**A look at surface energy, minimum direct gap and electron affinity in films that contain barium**

For 21 films that contain barium, we calculated the surface energy, minimum direct gap and electron affinity. The calculations used r2SCAN and were carried out in GPAW.

| crystal | crystal structure | film | surface energy (J/m²) | minimum direct gap (eV) | electron affinity (eV) |
|---|---|---|---|---|---|
| BaO(001) | rock salt | 8.4 Å | 0.44 | 2.5 | 0.80 |
| BaCl2(001) | Pnma | 14.0 Å | 0.31 | 5.8 | 1.21 |
| BaTeO3(001) | P2_1/m | 6.8 Å | 0.20 | 4.2 | 1.24 |
| BaNa2S2(11-20) | P-3m1 | 9.1 Å | 0.57 | 3.0 | 1.54 |
| CsBaI3(001) | Pnma | 10.1 Å | 0.15 | 4.2 | 1.63 |
| BaBr2(001) | Pnma | 9.9 Å | 0.24 | 5.3 | 1.63 |
| BaO2(001) | I4/mmm | 10.3 Å | 0.33 | 2.8 | 1.81 |
| BaS(11-20) | NiAs type | 10.9 Å | 0.68 | 2.1 | 2.00 |
| Ba2TaBiO6(010) | C2/m | 6.1 Å | 0.53 | 3.4 | 2.10 |
| BaSe(001) | rock salt | 13.3 Å | 0.34 | 2.3 | 2.11 |
| BaMgC2O6(11-20) | R-3m | 10.1 Å | 0.91 | 4.5 | 2.41 |
| Ba2TlPCl2(11-20) | P-6m2 | 6.7 Å | 0.44 | 0.3 | 2.43 |
| BaCdAsF(100) | P4/nmm | 6.6 Å | 0.71 | 1.0 | 2.70 |
| BaCdPF(100) | P4/nmm | 6.6 Å | 0.77 | 1.1 | 2.73 |
| Ba2YTaO6(110) | Fm-3m | 8.9 Å | 1.52 | 2.6 | 2.81 |
| BaCuO2(001) | Cmcm | 8.0 Å | 0.64 | 0.8 | 2.87 |
| BaSe2(010) | C2/c | 9.6 Å | 0.58 | 1.2 | 3.27 |
| BaAg2SnS4(010) | I222 | 3.6 Å | 0.29 | 2.4 | 3.65 |
| BaTeS2(100) | P-42_1m | 7.2 Å | 0.29 | 1.8 | 3.92 |
| BaCd2As2(10-11) | P-3m1 | 10.4 Å | 0.73 | 0.6 | 3.93 |
| BaMoS4(001) | I4_1/a | 8.1 Å | 0.18 | 1.6 | 4.45 |

In most cases, the crystals with the larger minimum direct gap show the smaller electron affinity. The tendency does not hold for BaMgC2O6(11-20) and BaO(001). Of the two, BaMgC2O6(11-20) has the larger minimum direct gap, at 4.5 eV compared with 2.5 eV. But its electron affinity of 2.41 eV is larger than the 0.80 eV of BaO(001).

One more pair runs against the pattern, BaTeS2(100) and Ba2TlPCl2(11-20). Of the two, BaTeS2(100) has the larger minimum direct gap, 1.8 eV against 0.3 eV. Its electron affinity is still larger, at 3.92 eV compared with 2.43 eV for Ba2TlPCl2(11-20). At the top of the minimum direct gap scale sits BaCl2(001), with 5.8 eV. At the bottom sits Ba2TlPCl2(11-20), with 0.3 eV.